**Table of volumes per atom for crystals that contain silicon**

I ran LDA calculations in CP2K 2026.2 on 19 crystals that contain silicon to get their volumes per atom. The table gives the results. The column with mean atomic mass is taken from the formula, not from any calculation.

| crystal | mean atomic mass (u) | volume per atom (Å³) |
|---|---|---|
| Si3C (Cm) | 24 | 14.57 |
| TiSiC2 (R3m) | 25 | 11.28 |
| Si6GeC5 (P31m) | 25 | 11.44 |
| Si5Ge2C3 (Cm) | 32 | 13.37 |
| Si3GeSn2N8 (Pm) | 36 | 12.16 |
| Zr3Si2GeN8 (Pm) | 37 | 13.32 |
| CoNi2Si6 (Immm) | 38 | 12.38 |
| Si2GeSn3N8 (Pm) | 43 | 13.05 |
| Si5Sn (P3m1) | 43 | 21.54 |
| NiSi (Pnma) | 43 | 11.46 |
| YAlSi (Cmcm) | 48 | 18.60 |
| ZrVSi2 (Pmn2_1) | 50 | 14.72 |
| SiGe (I-4m2) | 50 | 16.32 |
| Si3Sn (Pmn2_1) | 51 | 22.47 |
| Ni4SiGe3 (Pmn2_1) | 60 | 12.37 |
| Si4Ge7Sn (Cm) | 62 | 21.82 |
| Zr3Si2 (P4/mbm) | 66 | 17.81 |
| Cd2Si2P3I3 (Cm) | 75 | 23.75 |
| SiGe2Pb (Cm) | 95 | 24.52 |

- Of all entries, SiGe2Pb comes out with the largest volume per atom (24.52 Å³), while TiSiC2 has the smallest (11.28 Å³).
- As a rule, a larger volume per atom goes with a higher mean atomic mass in this table.
- Si3C does not fit this: its volume per atom is larger than that of NiSi (14.57 Å³ against 11.46 Å³), yet its mean atomic mass is lower (24 u against 43 u).
- I see the same kind of exception for Si5Sn and Ni4SiGe3. With 21.54 Å³, Si5Sn has a larger volume per atom than Ni4SiGe3 with 12.37 Å³, but its mean atomic mass of 43 u is lower than the 60 u of Ni4SiGe3.
- The 3 crystals that contain nickel have a mean volume per atom of 12.07 Å³, the others one of 16.92 Å³.